We calculated density, mean nearest-neighbour distance and band gap for 13 crystals that contain selenium with r2SCAN, using the unnamed plane-wave code, and put the results in the table below. The mean atomic mass is fixed by the formula alone and isn't an output of the calculations. Not all of these crystals are known to be makeable. Some exist only on paper, and calculations like these don't settle the question.

| crystal | density (g/cm³) | mean nearest-neighbour distance (Å) | band gap (eV) | mean atomic mass (u) |
|---|---|---|---|---|
| ZnBe3SeS3 (R3m) | 3.39 | 2.1585 | 2.018 | 33.45 |
| Tl4Se3S (Fmm2) | 7.84 | 2.8434 | 0.456 | 135.81 |
| GeSnSeS3 (P1) | 3.68 | 2.2792 | 2.335 | 61.08 |
| CaMgGaAgSe4 (I-4) | 4.19 | 2.5252 | 1.863 | 69.73 |
| NbCu3Se3S (R3m) | 5.18 | 2.3658 | 1.566 | 69.06 |
| MgZn3Se4 (R-3m) | 5.79 | 2.6692 | 0.000 | 67.04 |
| Hg5Te4Se (R3m) | 7.71 | 2.7942 | 0.000 | 159.23 |
| Mg8Se3S5 (P3m1) | 2.56 | 2.4756 | 3.383 | 36.98 |
| AlGaHgSe2 (C2/m) | 5.42 | 2.7015 | 1.829 | 91.05 |
| LiIn2BiSe2 (I-4m2) | 5.56 | 2.6517 | 0.000 | 100.58 |
| PbSe (zinc blende) | 5.92 | 2.9646 | 0.792 | 143.09 |
| NaSc2AgTe3Se (P4/mmm) | 5.58 | 2.9312 | 0.000 | 85.32 |
| ZnCu2SiSe4 (I-4) | 5.27 | 2.3526 | 1.122 | 67.06 |

There's a general trend here: the higher the density, the larger the mean nearest-neighbour distance, more or less. It doesn't hold for Tl4Se3S compared with PbSe. Its density is higher (7.84 g/cm³ against 5.92 g/cm³), yet its mean nearest-neighbour distance, at 2.8434 Å, is smaller than that of PbSe, at 2.9646 Å. Of all the crystals listed, PbSe comes out with the largest mean nearest-neighbour distance, 2.9646 Å, while ZnBe3SeS3 has the smallest, 2.1585 Å.